Calculated volume per atom and band gap of crystals of two elements

The following table gives volume per atom and band gap for 6 crystals of two elements. These are calculated values, obtained with SIESTA at the PBE+D3(BJ)+SOC level. The mean atomic mass column comes from the formula alone and involves no calculation.

| crystal | structure | volume per atom (Å³) | band gap (eV) | mean atomic mass (u) |
|---|---|---|---|---|
| BeTe | zinc blende | 22.095 | 2.13 | 68.31 |
| BeSe | zinc blende | 16.991 | 2.90 | 43.99 |
| MgI2 | CdI2 type | 33.582 | 3.14 | 92.70 |
| CsI | rock salt | 56.962 | 3.71 | 129.91 |
| BaF2 | fluorite | 19.541 | 6.83 | 58.44 |
| CaF2 | fluorite | 13.591 | 7.31 | 26.02 |

The order by volume per atom matches the order by mean atomic mass throughout the table. At the top of the range for volume per atom is CsI, with 56.962 Å³. At the bottom is CaF2, with 13.591 Å³.